Calculated outward shift of the neighbours and maximum shift of a host atom of point defects in crystals that contain sulfur

For 12 point defects in crystals that contain sulfur, the outward shift of the neighbours and maximum shift of a host atom were calculated with r2SCAN+rVV10, using VASP 6.6.1. The results are given in the table below.

| crystal | crystal structure | defect | mean outward shift of neighbours (Å) | max. shift of a host atom (Å) |
|---|---|---|---|---|
| TiMo3Se4S4 | Pmm2 | Mo vacancy (site 1 of 3), cell of 23 atoms | 0.10 | 1.0 |
| ZrSnS4 | P2/m | Zr vacancy, cell of 23 atoms | −0.22 | 0.9 |
| PtSnSe2S2 | Pm | Pt-on-S antisite (next to 1 Pt and 2 Sn), cell of 24 atoms | −0.14 | 0.7 |
| CoC2S2N2 | C2/m | C-on-Co antisite, cell of 28 atoms | 0.13 | 0.6 |
| TaWTeS3 | P3m1 | Te-on-W antisite, cell of 24 atoms | 0.22 | 0.3 |
| Nb2WMoS8 | Pmm2 | Mo-on-S antisite (site 4 of 4), cell of 24 atoms | −0.03 | 0.2 |
| PbS | P6_3mc | S vacancy, cell of 35 atoms | −0.11 | 0.2 |
| Mo2TeSe2S | P3m1 | Mo vacancy (next to 3 S and 3 Se), cell of 23 atoms | 0.03 | 0.1 |
| Mo4TeSe5S2 | P3m1 | Mo-on-Se antisite (site 3 of 5), cell of 36 atoms | −0.10 | 0.1 |
| WS2 | P6_3/mmc | W vacancy, cell of 23 atoms | 0.02 | 0.1 |
| WSeS | P-6m2 | W vacancy (next to 6 Se), cell of 23 atoms | −0.02 | 0.1 |
| W3MoS8 | Pmm2 | S vacancy (site 4 of 4), cell of 23 atoms | −0.03 | 0.0 |

The outward shift of the neighbours ranges from −0.22 Å for the Zr vacancy in ZrSnS4 to 0.22 Å for the Te-on-W antisite in TaWTeS3. The maximum shift of a host atom does not follow the outward shift of the neighbours in any clear way across this set.